Calculated density and band gap of crystals that contain carbon

We calculated the density and band gap of 8 crystals that contain carbon with r2SCAN+rVV10, using the unnamed code, and collected the results in the table below. We list the mean atomic mass for reference. It is taken from the formula rather than computed.

```
crystal            density (g/cm³)  band gap (eV)  mean atomic mass (u)
PdC6 (P6/mmm)                  4.4           0.00                  25.5
Si4GeC3 (R3m)                  3.4           0.00                  27.6
Si3Sn2Pb2C3 (R3m)              7.0           0.00                  77.2
Si6GeC5 (P3m1)                 3.4           0.00                  25.1
HfSiC2 (Cm)                    7.5           0.98                  57.6
H2C9S2I2N2 (P-1)               2.8           1.52                  26.8
H4C9N2O (C2/m)                 1.7           1.67                   9.8
Mg3BeC8 (Immm)                 2.1           2.65                  14.8
```

Crystals with a larger band gap tend to have a lower density, though not in every case. The trend does not hold for HfSiC2 and Si4GeC3. The band gap is 0.98 eV for HfSiC2 and 0.00 eV for Si4GeC3, while the density is 7.5 g/cm³ for HfSiC2, which is higher than the 3.4 g/cm³ of Si4GeC3. On average, the band gap is 0.24 eV for the 4 crystals that contain silicon and 1.46 eV for all others.